# Crystals of three elements: calculated volume per atom and density

The volume per atom and density of 13 crystals of three elements have been calculated with PBEsol, using VASP. The results are collected in the following table.

```
crystal                volume per atom (Å³)  density (g/cm³)
MgZnS2 (P3m1)                          20.9              3.1
Si2GeSn3 (I-4m2)                       27.3              4.9
In4Sb3P (P3m1)                         32.2              5.5
Rb3CrBr6 (I4/mmm)                      38.9              3.4
Ag3PO4 (P-43n)                         13.3              6.5
ZrPdSi4 (Amm2)                         15.3              5.6
GaAgTe2 (F-43m)                        30.4              5.9
La5YO9 (R3)                            15.5              6.6
SrCaS2 (P4/mmm)                        24.7              3.2
AlCoGe (half-Heusler)                  14.3              6.1
Hf3Si3N8 (Pm)                          13.1              6.6
SnPb5O8 (P4_22_12)                     18.0              8.5
MnGa2Co (P4/mmm)                       12.1              8.7
```

Crystals with a larger volume per atom tend to have a lower density. This tendency is not followed by In4Sb3P and MgZnS2. Although In4Sb3P has the larger volume per atom (32.2 Å³, compared with 20.9 Å³ for MgZnS2), its density of 5.5 g/cm³ is higher than the 3.1 g/cm³ of MgZnS2.

Although more room is taken up per atom in In4Sb3P, its density is higher than that of MgZnS2. The reason is that the atoms of In4Sb3P are heavier on average, at 106.94 u compared with 38.45 u, and density is given by the mean atomic mass over the volume per atom. The smallest volume per atom was calculated for MnGa2Co and the largest for Rb3CrBr6, with values of 12.1 Å³ and 38.9 Å³ respectively.